**Mean nearest-neighbour distance, lattice parameter b and longitudinal speed of sound across crystals of space group Pc**

Here are the mean nearest-neighbour distance, lattice parameter b and longitudinal speed of sound of 8 crystals of space group Pc, as obtained from SevenNet-l3i5 calculations with SevenNet 0.13.0.

| crystal | mean nearest-neighbour distance (Å) | b (Å) | longitudinal speed of sound (km/s) |
|---|---|---|---|
| HfSnS4 | 2.58 | 6.436 | 4.01 |
| ZrSnS4 | 2.59 | 6.487 | 4.33 |
| TiSnS4 | 2.48 | 6.333 | 4.46 |
| TiWO4 | 1.97 | 5.067 | 5.58 |
| HfNbO4 | 2.08 | 5.188 | 5.79 |
| ZrWO4 | 2.09 | 5.232 | 6.13 |
| HfGeO4 | 1.89 | 4.944 | 6.22 |
| Li2AlGaO4 | 1.85 | 5.390 | 6.78 |

HfSnS4 sits at the low end with a longitudinal speed of sound of 4.01 km/s, and Li2AlGaO4 at the high end with 6.78 km/s. The mean nearest-neighbour distance and the longitudinal speed of sound tend to move in opposite directions in this table. Compare ZrWO4 with TiWO4: at 2.09 Å against 1.97 Å, the mean nearest-neighbour distance of ZrWO4 is larger, while its longitudinal speed of sound of 6.13 km/s is higher than the 5.58 km/s of TiWO4. The series TiSnS4 4.46 km/s, ZrSnS4 4.33 km/s, HfSnS4 4.01 km/s changes one element down a group, and the longitudinal speed of sound decreases at every step.